**Band gaps in a set of crystals that contain arsenic**

This table covers band gaps for 15 crystals that contain arsenic. The numbers come from calculations. They were run in GPAW with r2SCAN+D3(BJ). A separate method was used for the structures. They were relaxed with r2SCAN first. The atomic mass values are not results of the calculations. They follow from the composition in the formula.

| crystal | band gap (eV) | mean atomic mass (u) |
|---|---|---|
| AlGa3InAs3P2 (Cm) | 1.435 | 63.8 |
| In6SbAs4P (P3m1) | 0.000 | 95.1 |
| AlGa5Sb2As4 (P1) | 0.849 | 76.6 |
| Ga2AsP (P-4m2) | 1.572 | 61.3 |
| Ba2CuAuAs2 (P-6m2) | 0.000 | 114.2 |
| Al2InBi2As (Cm) | 0.000 | 110.3 |
| In4Sb2AsP (Pm) | 0.000 | 101.1 |
| AlGa2In2As3P2 (Cm) | 1.069 | 68.3 |
| AlGa4As5 (Cm) | 1.310 | 68.0 |
| Al3AsP2 (Cm) | 2.167 | 36.3 |
| AlGaIn3As3P2 (Cm) | 0.874 | 72.8 |
| GaInAsP (Pmc2_1) | 0.979 | 72.6 |
| Ga5InSbAs5 (P3m1) | 0.000 | 80.0 |
| Al4As3P (Pmm2) | 1.665 | 45.5 |
| LaSb2As3 (P-6m2) | 0.000 | 101.2 |

The mean atomic mass and the band gap tend to move in opposite directions. A higher mean atomic mass usually comes with a smaller band gap. 5 of the crystals contain antimony. Their mean band gap is 0.170 eV. For the others it is 1.107 eV.